Table of formation energy and density for crystals that contain tin

For 19 crystals that contain tin, the formation energy and density were calculated with PBEsol in GPAW and collected in the table below.

| crystal | structure | formation energy (eV/atom) | density (g/cm³) |
|---|---|---|---|
| In2Au9Sn | P-3m1 | −0.1063 | 16.09 |
| Hf4Sn3 | P6/mmm | −0.1376 | 11.81 |
| Ni2CuSn | R3m | −0.1361 | 9.68 |
| Ni6Sn2B | P-62m | −0.2180 | 9.14 |
| SnPb | rock salt | 0.1185 | 9.06 |
| HfSnO4 | P-4m2 | −2.5661 | 8.92 |
| LaNi2Sn2 | I4/mmm | −0.5585 | 8.11 |
| SnSb | rock salt | −0.0260 | 7.13 |
| MgZnAgSn | F-43m | 0.0044 | 6.83 |
| TaSi3SnC3 | P3m1 | 0.3974 | 6.34 |
| Ge4SnC | C2 | 0.4463 | 6.25 |
| SiSn2Pb | Pmm2 | 0.2184 | 6.14 |
| PtSn3Se4S4 | C2/m | −0.4081 | 5.71 |
| SiGeSn2Se8 | Cmm2 | −0.0814 | 5.44 |
| SnS | NiAs type | −0.3873 | 5.30 |
| Si2Ge3SnN8 | C2 | −0.3546 | 5.27 |
| SiGeSn | P3m1 | 0.1091 | 4.75 |
| Mg2Sn | antifluorite | −0.2175 | 3.64 |
| Si6GeSn | Pm | 0.0778 | 3.40 |

The formation energy ranged from −2.5661 eV/atom for HfSnO4 to 0.4463 eV/atom for Ge4SnC. The density and the formation energy showed no clear relation in this table. With almost equal densities, 9.06 g/cm³ for SnPb and 8.92 g/cm³ for HfSnO4, the two crystals still differed clearly in formation energy: 0.1185 eV/atom against −2.5661 eV/atom.